Calculated Fermi velocity and density of states near the Fermi level of crystals of two elements

Below you will find 16 crystals of two elements, together with their Fermi velocity and density of states near the Fermi level. These numbers were calculated using FLEUR and LDA. Note for beginners: the structures were not relaxed with the same method. That step was done beforehand with PBE. Bear in mind that the mean atomic mass needs no calculation of this kind, since it comes straight from the formula.

| crystal | mean Fermi velocity (×10⁵ m/s) | DOS within 0.2 eV of the Fermi level (states/eV per atom) | mean atomic mass (u) |
|---|---|---|---|
| LiAl (Fd-3m) | 5.53 | 0.2 | 17 |
| NbN (wurtzite) | 3.26 | 0.3 | 53 |
| Ir2P (antifluorite) | 9.55 | 0.3 | 138 |
| TaAl (Cmmm) | 5.61 | 0.4 | 104 |
| MoC (NiAs type) | 3.58 | 0.4 | 54 |
| TiN (rock salt) | 7.05 | 0.4 | 31 |
| Al2Pb (Immm) | 11.99 | 0.5 | 87 |
| In2Tl (P6/mmm) | 9.97 | 0.5 | 145 |
| Si2Sn (P6/mmm) | 11.00 | 0.6 | 58 |
| Si2Sn (antifluorite) | 10.29 | 0.6 | 58 |
| GaCo (CsCl type) | 2.66 | 0.6 | 64 |
| LaTe (rock salt) | 5.98 | 0.7 | 133 |
| RuRe (P-3m1) | 5.52 | 0.8 | 144 |
| AlRu (CsCl type) | 5.53 | 0.8 | 64 |
| TaGe (P6_3/mmc) | 4.05 | 0.8 | 127 |
| Mn2Pd (P-3m1) | 2.29 | 1.7 | 72 |

The Fermi velocity ranges from 2.29 ×10⁵ m/s for Mn2Pd up to 11.99 ×10⁵ m/s for Al2Pb. There is no clear link between the Fermi velocity and the density of states near the Fermi level among these crystals.